## Calculated mean nearest-neighbour distance and minimum direct gap for films with (110) faces that contain chlorine

17 films with (110) faces that contain chlorine were calculated with PBE in GPAW. The table gives their mean nearest-neighbour distance and minimum direct gap.

```
crystal        crystal structure                     film  mean nearest-neighbour distance (Å)  minimum direct gap (eV)
Li2BrCl(110)              P4/mmm                   16.0 Å                                 2.58                     5.37
LiCl(110)              rock salt                   20.0 Å                                 2.50                     5.17
CsRbClF(110)                P4mm                    6.3 Å                                 2.82                     4.65
NaLiCl2(110)                   –   8 Å, Li at the surface                                 2.53                     4.54
RbKCl2(110)                    –   9 Å, Rb at the surface                                 3.15                     4.28
KNaCl2(110)                    –   9 Å, Na at the surface                                 2.87                     4.04
NaCl(110)              rock salt                    6.0 Å                                 2.78                     4.02
RbNaICl(110)                P4mm                    9.7 Å                                 2.95                     3.96
K6BrCl5(110)                P2/m                    3.9 Å                                 2.91                     3.72
ZnCl2(110)                 I-42d                    8.3 Å                                 2.23                     3.70
KNa2Cl3(110)                   –   8 Å, Na at the surface                                 3.09                     3.42
CsTlBrCl(110)               P4mm                   10.3 Å                                 3.16                     3.15
Li5I3Cl2(110)                  –  11 Å, Cl at the surface                                 2.67                     2.93
Pb2ClOF(110)                Cmme                    8.0 Å                                 2.40                     2.55
NaAgCl2(110)                   –   8 Å, Ag at the surface                                 2.68                     2.47
CuCl(110)            zinc blende                    5.7 Å                                 2.27                     1.74
Cs2PbCl6(110)              Fm-3m                    7.7 Å                                 2.80                     1.67
```

Sorting by mean nearest-neighbour distance gives no recognizable pattern in minimum direct gap. The mean nearest-neighbour distance barely differs between CsRbClF(110) (2.82 Å) and Cs2PbCl6(110) (2.80 Å). The minimum direct gap does: 4.65 eV against 1.67 eV.